## Calculated maximum zone-centre phonon frequency without LO shift and transverse speed of sound for crystals of four elements

We report the maximum zone-centre phonon frequency without LO shift and transverse speed of sound of 8 crystals of four elements. Each value was calculated with PET-OMAD-S, as implemented in UPET 0.3.1.

```
crystal      structure  max. phonon at Γ, no LO shift (cm⁻¹)  transverse speed of sound (km/s)
Hf2TaC2N         P-3m1                                 664.7                               3.5
Li2Nb3TeS6        Amm2                                 423.2                               2.2
AlIn5Sb4P2        P3m1                                 411.8                               2.0
Mg4Te2SeS          R3m                                 348.1                               2.0
AlGaSbAs    I2_12_12_1                                 343.9                               2.6
ZnCu2PbS4       Pmn2_1                                 315.6                               2.0
In7SbAs5P          R3m                                 308.1                               2.1
Zn4TeSe2S         Amm2                                 280.5                               2.3
```

Ordering the crystals by maximum zone-centre phonon frequency without LO shift does not produce a recognizable trend in the transverse speed of sound. The highest maximum zone-centre phonon frequency without LO shift in the set belongs to Hf2TaC2N, at 664.7 cm⁻¹, while Zn4TeSe2S has the lowest maximum zone-centre phonon frequency without LO shift, at 280.5 cm⁻¹.